This table covers 8 crystals that contain indium. It gives their effective electron mass and band gap, calculated with PBE. The program was Quantum ESPRESSO.

```
crystal	structure	electron mass (mₑ)	band gap (eV)
Al3In2Sb4As	Imm2	0.032	0.3
Al4InP5	R3m	0.353	1.2
AlGaIn2Cd2O8	C2/m	0.187	1.2
Sc3InN4	P-6m2	0.249	1.2
Al5InN6	P3m1	0.354	1.5
Al3Ga2InN6	Pm	0.211	1.8
Ga2InBiO6	R3	0.634	1.9
YScAlInO6	R3	0.460	3.7
```

There is a positive tendency. Where the effective electron mass is larger, the band gap is mostly larger too. An exception: Al4InP5 has a larger effective electron mass than Al3Ga2InN6 (0.353 mₑ against 0.211 mₑ). Its band gap is smaller all the same (1.2 eV against 1.8 eV). Of the crystals listed, 3 contain oxygen. Mean band gap: 2.3 eV. Mean for the remainder: 1.2 eV. Of all entries, YScAlInO6 has the largest band gap: 3.7 eV. At the other end is Al3In2Sb4As, with 0.3 eV.